This table holds 13 crystals that contain indium. For each one it gives the Debye temperature, minimum optical phonon frequency, estimated Vickers hardness and Poisson's ratio, as calculated with SevenNet-0 in SevenNet 0.13.0.

<table>
<tr><th>crystal</th><th>structure</th><th>elastic Debye temperature (K)</th><th>min. optical phonon at Γ (cm⁻¹)</th><th>estimated Vickers hardness (GPa)</th><th>Poisson's ratio</th></tr>
<tr><td>GaIn6Sb7</td><td>R3m</td><td>156.1</td><td>17.70</td><td>1.9</td><td>0.348</td></tr>
<tr><td>GaIn2Sb3</td><td>Imm2</td><td>160.8</td><td>45.76</td><td>2.0</td><td>0.343</td></tr>
<tr><td>Al2In4Sb5As</td><td>P3m1</td><td>167.6</td><td>21.56</td><td>1.9</td><td>0.359</td></tr>
<tr><td>In2SbP</td><td>P-4m2</td><td>168.6</td><td>53.55</td><td>1.9</td><td>0.360</td></tr>
<tr><td>AlGa3In2Sb6</td><td>P3m1</td><td>170.8</td><td>22.34</td><td>2.0</td><td>0.346</td></tr>
<tr><td>In4As3P</td><td>P3m1</td><td>205.3</td><td>34.32</td><td>2.8</td><td>0.316</td></tr>
<tr><td>In3As2P</td><td>C222_1</td><td>214.1</td><td>53.23</td><td>3.0</td><td>0.314</td></tr>
<tr><td>GaIn4As4P</td><td>Imm2</td><td>218.4</td><td>38.96</td><td>3.1</td><td>0.310</td></tr>
<tr><td>Ga3InSb2P2</td><td>R3m</td><td>219.6</td><td>34.99</td><td>2.9</td><td>0.321</td></tr>
<tr><td>In5AsP4</td><td>Imm2</td><td>263.1</td><td>54.89</td><td>4.1</td><td>0.289</td></tr>
<tr><td>Ga5InP6</td><td>R3</td><td>323.9</td><td>75.09</td><td>4.6</td><td>0.316</td></tr>
<tr><td>InN</td><td>wurtzite</td><td>354.1</td><td>77.98</td><td>7.2</td><td>0.316</td></tr>
<tr><td>Al4InN5</td><td>R3m</td><td>670.3</td><td>83.52</td><td>13.2</td><td>0.298</td></tr>
</table>

Al4InN5 has the highest minimum optical phonon frequency in the table, 83.52 cm⁻¹. GaIn6Sb7 has the lowest, 17.70 cm⁻¹. In most cases, a crystal with a higher minimum optical phonon frequency also has a higher estimated Vickers hardness. This is a tendency, not a law. In4As3P and In2SbP are a counterexample. With 53.55 cm⁻¹ against 34.32 cm⁻¹, In2SbP has the higher minimum optical phonon frequency. But its estimated Vickers hardness is lower: 1.9 GPa, against 2.8 GPa for In4As3P. A further case does not fit either. For GaIn2Sb3 the minimum optical phonon frequency is 45.76 cm⁻¹, and for Ga3InSb2P2 it is 34.99 cm⁻¹. The minimum optical phonon frequency of GaIn2Sb3 is therefore higher. Its estimated Vickers hardness, however, is lower: 2.0 GPa for GaIn2Sb3 and 2.9 GPa for Ga3InSb2P2. Of the crystals here, 6 contain antimony. For them the mean minimum optical phonon frequency is 32.65 cm⁻¹, against 59.71 cm⁻¹ for the others.